r2SCAN+rVV10 calculations in the unnamed plane-wave code give the mean nearest-neighbour distances shown below for 9 crystals that contain selenium. Unlike the other columns, the mean atomic mass follows from the formula alone.

| crystal | structure | mean atomic mass (u) | mean nearest-neighbour distance (Å) |
|---|---|---|---|
| ZnSnSeS | Pmc2_1 | 73.8 | 2.36 |
| W4SeS7 | P3m1 | 86.6 | 2.42 |
| Ga3InSe3S | P3m1 | 74.1 | 2.47 |
| Ti2TeSe2S | P3m1 | 68.9 | 2.54 |
| ZnGeSe2 | P4mm | 74.0 | 2.54 |
| WMo2Te2Se2S2 | P3m1 | 94.8 | 2.55 |
| Hg2TeSe | R3m | 151.9 | 2.70 |
| Bi3SbTe3Se3 | Pm | 136.8 | 2.90 |
| Sb4Te4SeS | P2/m | 110.8 | 2.96 |

Crystals whose mean atomic mass is higher tend to have a larger mean nearest-neighbour distance as well. One case against the tendency is W4SeS7 versus Ti2TeSe2S: mean atomic mass 86.6 u against 68.9 u, but mean nearest-neighbour distance 2.42 Å against 2.54 Å, so the mean nearest-neighbour distance of W4SeS7 is smaller. Sb4Te4SeS shows the largest mean nearest-neighbour distance here (2.96 Å), while ZnSnSeS shows the smallest (2.36 Å).

Whether every one of these crystals can be made is not shown by such calculations. Some exist only on paper.